The defect formation energy and maximum shift of a host atom below were calculated for 6 aluminium interstitials in crystals that contain antimony with SevenNet-0, using SevenNet.

```
crystal      crystal structure                                                                    defect  defect formation energy (eV)  max. shift of a host atom (Å)
Al10Sb5As4P                 P1                                         Al interstitial, cell of 41 atoms                          1.47                           0.14
Al3Ga2Sb4As                R3m                                         Al interstitial, cell of 31 atoms                          1.16                           2.66
AlGaInSb3                 Imm2  Al interstitial, +2% biaxial strain in the (100) plane, cell of 31 atoms                          1.36                           2.58
AlSb               zinc blende                                         Al interstitial, cell of 55 atoms                          1.71                           0.07
AlIn2Sb3                  P3m1                                         Al interstitial, cell of 37 atoms                          1.13                           2.69
AlIn4Sb3As2                R3m                                         Al interstitial, cell of 31 atoms                          1.37                           1.24
```

The Al interstitial in AlSb tops the table in defect formation energy with 1.71 eV, while the Al interstitial in AlIn2Sb3 is at the bottom with 1.13 eV. Sorted by defect formation energy, the crystals stand in exactly the reverse order of their sorting by maximum shift of a host atom, with no exception. The defects are neutral, and their energies are for atoms exchanged with the pure elements.